Point defects in crystals that contain oxygen and their distance to the site's neighbours and gap between filled and empty levels

The table lists the distance to the site's neighbours and gap between filled and empty levels of 12 point defects in crystals that contain oxygen, as calculated with PBEsol in the unnamed code.

| crystal | crystal structure | defect | mean distance to neighbours (Å) | gap between filled and empty levels (eV) |
|---|---|---|---|---|
| SiO2 | rutile | 12.5% N, +1% biaxial strain in the (001) plane | 1.81 | 0.000 |
| Zr3TiO8 | P-43m | 3.12% N | 1.87 | 0.000 |
| Bi2SeO2 | I4/mmm | Re-doped, cell of 45 atoms | 1.91 | 0.000 |
| YTaO4 | P2/c | Ru-doped, cell of 24 atoms | 1.97 | 0.448 |
| Ta3VO10 | Pm | 10% N | 1.98 | 0.000 |
| GeO2 | rutile | 12.5% Se | 2.00 | 1.554 |
| Ta2NiO6 | P4_2/mnm | 25% Cr | 2.00 | 0.000 |
| Y2Si2O7 | C2/m | 10% Sc | 2.13 | 4.814 |
| MgZn7O8 | P3m1 | P-doped, cell of 48 atoms | 2.26 | 0.000 |
| Al4CO4 | Cmc2_1 | 12.5% Pb | 2.30 | 0.310 |
| Gd2SeO2 | P-3m1 | 16.7% F | 2.41 | 0.000 |
| Sr3V2O8 | R-3m | Rb-doped, cell of 52 atoms | 2.75 | 0.000 |

No clear relation between the distance to the site's neighbours and the gap between filled and empty levels is apparent in this table. The distance to the site's neighbours ranges from 1.81 Å for SiO2 with 12.5% N to 2.75 Å for Rb-doped Sr3V2O8.